Here we compare effective hole mass and band gap for 12 crystals that contain silicon. The values come from calculations with MS2, run in VASP 6.6.1. The structures were relaxed beforehand with PBE, a different method.

```
crystal     structure  hole mass (mₑ)  band gap (eV)
Si5Sn3          P-43m           0.182          0.811
Si9Ge             R3m           0.253          0.992
Si4SnC5          Imm2           0.592          1.067
ZnHgSiSe4         I-4           0.810          1.510
SiGe2SnO8         P-1           1.401          1.813
ZnHgSiS4          I-4           0.823          2.045
TiSiSn2O8        Immm           1.591          2.086
SiGeO4         Pmn2_1           1.328          2.939
HfTiSiGeO8      I-4m2           2.250          3.091
Si2GeN4            Pm           1.237          3.705
Mg4SiGeO8        P3m1           3.663          4.132
MgSiN2         Pna2_1           1.422          4.294
```

There is a tendency here. Crystals with a larger effective hole mass mostly show a larger band gap too. Take TiSiSn2O8 and Si2GeN4. TiSiSn2O8 has the larger effective hole mass, 1.591 mₑ against 1.237 mₑ. But its band gap is smaller, 2.086 eV against 3.705 eV.

HfTiSiGeO8 and MgSiN2 also break the pattern. HfTiSiGeO8 has the larger effective hole mass, 2.250 mₑ against 1.422 mₑ. Yet its band gap is smaller: 3.091 eV against 4.294 eV. Compare the two ends. Mg4SiGeO8 shows the largest effective hole mass, 3.663 mₑ. Si5Sn3 shows the smallest effective hole mass, 0.182 mₑ.